The elastic constant C11, maximum zone-centre phonon frequency without LO shift and elastic constant C13 of 11 crystals that contain copper are shown below. They were computed with UPET at the PET-OMat-S level.

```
crystal            C11 (GPa)  max. phonon at Γ, no LO shift (cm⁻¹)  C13 (GPa)
TiTaCuRu (P4mm)        288.6                                   279     153.97
TiCu3 (Fm-3m)          228.2                                   264     131.84
NiCu4Ag2 (I4mm)        152.7                                   244     123.28
VCu4O4 (I-4)           153.9                                   696     101.87
NiCuSn2O6 (R3)         149.3                                   570      92.12
TiAlCu (P3m1)          143.4                                   291      65.39
LiCu2 (I4/mmm)          59.1                                   415      62.81
TaGaCu4O8 (I-4m2)      253.1                                   832      48.99
Al4CuRu (I422)         113.1                                   363      24.70
Li4CuAgBi2 (R3m)        75.4                                   323      18.70
Ca2CuS3 (P-6)           48.8                                   329      17.29
```

The lowest elastic constant C11 is found for Ca2CuS3, with 48.8 GPa. The highest is found for TiTaCuRu, with 288.6 GPa. The elastic constant C11 and the elastic constant C13 tend to rise together. A higher elastic constant C11 usually goes with a higher elastic constant C13. TaGaCu4O8 goes against this tendency when set beside NiCu4Ag2. Its elastic constant C11 is higher (253.1 GPa against 152.7 GPa). Its elastic constant C13 is lower (48.99 GPa against 123.28 GPa). The comparison of Al4CuRu with LiCu2 also runs against the tendency. The elastic constant C11 of Al4CuRu is 113.1 GPa, and that of LiCu2 is 59.1 GPa. The elastic constant C13 of Al4CuRu, however, is lower, at 24.70 GPa compared with 62.81 GPa. The mean elastic constant C11 is 220.1 GPa for the 3 crystals that contain titanium. It is 125.7 GPa for the rest.